### Crystals of four elements compared by mean nearest-neighbour distance, shear modulus, Debye temperature and maximum zone-centre phonon frequency without LO shift

Using SevenNet 0.13.0 with SevenNet-0, mean nearest-neighbour distance, shear modulus, Debye temperature and maximum zone-centre phonon frequency without LO shift were calculated for 19 crystals of four elements. The table gives the results.

| crystal | structure | mean nearest-neighbour distance (Å) | shear modulus (GPa) | elastic Debye temperature (K) | max. phonon at Γ, no LO shift (cm⁻¹) |
|---|---|---|---|---|---|
| Zr2Ti2CrN5 | Immm | 2.17 | 102 | 614.68 | 545.68 |
| Li2TaSbO6 | R3 | 1.98 | 89 | 558.64 | 813.39 |
| Y3Sc2GaN6 | Cm | 2.25 | 81 | 544.79 | 607.96 |
| BaCaSn2O6 | Fm-3m | 2.24 | 81 | 503.09 | 775.52 |
| Ba3ZrSn2O9 | P4/mmm | 2.27 | 84 | 480.11 | 672.04 |
| Hf2TiSnO8 | P2 | 2.00 | 73 | 453.20 | 739.57 |
| LuYV2O8 | I-4 | 1.85 | 53 | 443.26 | 787.93 |
| TiTa4WC6 | C2/m | 2.21 | 102 | 423.05 | 619.07 |
| AlInCu2O4 | C2/m | 1.91 | 47 | 418.73 | 670.56 |
| YV2InO8 | I-4 | 1.85 | 37 | 397.94 | 774.23 |
| Co3IrSi3Ge | Pm | 2.33 | 62 | 384.32 | 410.50 |
| ZrHfTaN3 | P3m1 | 2.24 | 78 | 382.26 | 509.90 |
| Al2CoPtRu2 | P4mm | 2.51 | 43 | 287.12 | 337.39 |
| Ti2Pd2SiGe | Pmn2_1 | 2.52 | 32 | 284.15 | 329.78 |
| NbAlCoIr | P4mm | 2.54 | 44 | 279.21 | 323.70 |
| GaIn2As2P | P3m1 | 2.53 | 22 | 231.66 | 333.34 |
| Ni2PdIrGe4 | Pm | 2.41 | 26 | 223.41 | 249.04 |
| GaInAsN | I2_12_12_1 | 2.20 | 18 | 220.58 | 391.01 |
| GaAuTeSe | R3m | 2.54 | 9 | 124.49 | 228.61 |

At 813.39 cm⁻¹, the maximum zone-centre phonon frequency without LO shift of Li2TaSbO6 is the highest in the set, while GaAuTeSe sits at the bottom with 228.61 cm⁻¹. Crystals with a higher maximum zone-centre phonon frequency without LO shift mostly have a smaller mean nearest-neighbour distance, though not in every case.

Compare Ba3ZrSn2O9 with GaInAsN. The maximum zone-centre phonon frequency without LO shift of Ba3ZrSn2O9 is 672.04 cm⁻¹, that of GaInAsN 391.01 cm⁻¹, and yet the mean nearest-neighbour distance of Ba3ZrSn2O9 (2.27 Å) is larger than that of GaInAsN (2.20 Å). Splitting the table, the 7 crystals that contain oxygen give a mean maximum zone-centre phonon frequency without LO shift of 747.61 cm⁻¹, and the remaining ones 407.17 cm⁻¹.